# Results table: volume per atom and density of crystals that contain nitrogen

The table below lists the volume per atom and density of 19 crystals that contain nitrogen, calculated with r2SCAN in the unnamed code. The mean atomic mass is not a calculated result. It follows directly from the formula.

```
crystal	structure	volume per atom (Å³)	density (g/cm³)	mean atomic mass (u)
HfN	NiAs type	11.6	13.8	96.25
TiTa3N4	P-6m2	10.5	12.7	80.84
Hf2VCN2	P3m1	10.9	11.3	74.66
Ta2Nb3N5	C2/m	10.8	11.0	71.07
ZrHf2NbN4	P4/mmm	11.5	10.8	74.64
ZrTa2Nb3N6	Amm2	10.8	10.4	67.99
Nb3Mo3C2N4	P-3m1	10.7	8.4	53.88
Zr4AsN3	Pm-3m	14.3	7.0	60.23
TiTlCuN2	P-4m2	16.5	6.9	68.76
Al3In2N5	Immm	10.2	6.2	38.06
AlGa7N8	P3m1	11.2	5.8	39.19
Al3InN4	Pmmm	9.5	5.5	31.47
Hf3Sn3P5N3	P-6	23.4	5.5	77.75
InAlN2	R3m	12.9	5.5	42.45
Al2Ga4In2As5N3	Pm	18.8	5.4	61.20
YGaBN3	P3m1	11.6	5.0	35.24
TiN	Cm	10.6	4.9	30.94
Zr2As3S12N	Pm	25.3	2.9	44.77
CaMg5N4	C2	12.9	2.8	21.76
```

At the top of the density range sits HfN with 13.8 g/cm³. At the bottom is CaMg5N4 with 2.8 g/cm³. Where density is higher, mean atomic mass is usually higher too. Against the tendency, Nb3Mo3C2N4 shows a higher density than Hf3Sn3P5N3 (8.4 g/cm³ vs. 5.5 g/cm³), while its mean atomic mass is lower (53.88 u vs. 77.75 u). Compared with Nb3Mo3C2N4, Hf3Sn3P5N3 has heavier atoms, yet it is less dense. The larger volume per atom, 23.4 Å³ against 10.7 Å³, accounts for this. Of the crystals in the table, 3 contain tantalum. Their mean density is 11.4 g/cm³, compared with 6.7 g/cm³ for the remainder.